All entries in the table below, the net spin moment per atom, density of states near the Fermi level and Fermi velocity of 8 crystals with the Heusler structure, are results of calculations with rSCAN performed in VASP. The geometries used here come from an earlier relaxation with PBEsol.

```
crystal	net moment per atom (μB)	DOS within 0.2 eV of the Fermi level (states/eV per atom)	mean Fermi velocity (×10⁵ m/s)
FeCoPd2	1.44	1.65	2.1
MnNi2Sn	1.09	0.50	5.7
FePd2Rh	1.07	1.22	2.5
FePd2Pt	1.03	0.68	3.4
PrTl2Cd	0.61	1.84	1.7
PrCdHg2	0.60	1.97	1.6
TiCo2Sn	0.50	0.22	4.4
CoCu2Sn	0.36	0.87	3.3
```

The density of states near the Fermi level does not follow the net spin moment per atom in any recognisable way across this set.